### Mean nearest-neighbour distance and density in crystals with the cubic perovskite structure

This entry lists 8 crystals with the cubic perovskite structure together with their mean nearest-neighbour distance and density, which I obtained from SevenNet-l3i5 calculations in SevenNet 0.13.0. The mean atomic mass is determined by the formula and is not a computed result.

```
crystal  mean atomic mass (u)  mean nearest-neighbour distance (Å)  density (g/cm³)
NaSbO3                   38.5                               2.1439            5.155
GaInO3                   46.5                               2.0865            6.747
NaTaO3                   50.4                               2.1565            6.620
SnPbO3                   74.8                               2.2338            8.840
CsPbF3                   79.4                               2.6529            5.605
CsPbCl3                  89.3                               3.1066            3.925
CsPbBr3                 116.0                               3.2549            4.431
CsPbI3                  144.2                               3.4556            4.604
```

Of all entries, SnPbO3 comes out with the highest density (8.840 g/cm³), while CsPbCl3 has the lowest (3.925 g/cm³). Where the mean nearest-neighbour distance is larger, the density tends to be lower, with some exceptions. An exception I find is SnPbO3, whose mean nearest-neighbour distance (2.2338 Å) is larger than that of NaSbO3 (2.1439 Å) while its density (8.840 g/cm³) is higher than that of NaSbO3 (5.155 g/cm³). Along CsPbF3 5.605 g/cm³, CsPbCl3 3.925 g/cm³, CsPbBr3 4.431 g/cm³, CsPbI3 4.604 g/cm³ I see no steady trend in the density.